Each row of the table is one of 8 crystals that contain selenium, and the columns give its elastic constant C44 and density. The numbers were calculated in the unnamed code with PBE.

```
crystal        structure  C44 (GPa)  density (g/cm³)
MgHgTeSe            P3m1      10.91             5.62
Ge4SeS7              R3m      27.22             3.98
Zn3Hg3TeSe3S2       P31m      16.22             6.37
Pb4TeSeS2            R3m      40.00             7.67
Hg6TeSe5            P3m1      11.12             7.53
Ge4TeSe3             R3m      24.93             5.42
MgZnSe2           P4/mmm      37.44             5.10
Zn3CdSe2S2          P3m1      20.55             4.74
```

Pb4TeSeS2 has the highest density in the table, at 7.67 g/cm³. The lowest density belongs to Ge4SeS7, at 3.98 g/cm³. Sorting by density does not put the crystals in any recognisable order of elastic constant C44. Averaging the density over the 5 crystals that contain tellurium gives 6.52 g/cm³. The same average over the other crystals gives 4.61 g/cm³.

With PBE, the calculated volumes are usually slightly larger than measured values, and the densities correspondingly slightly too low.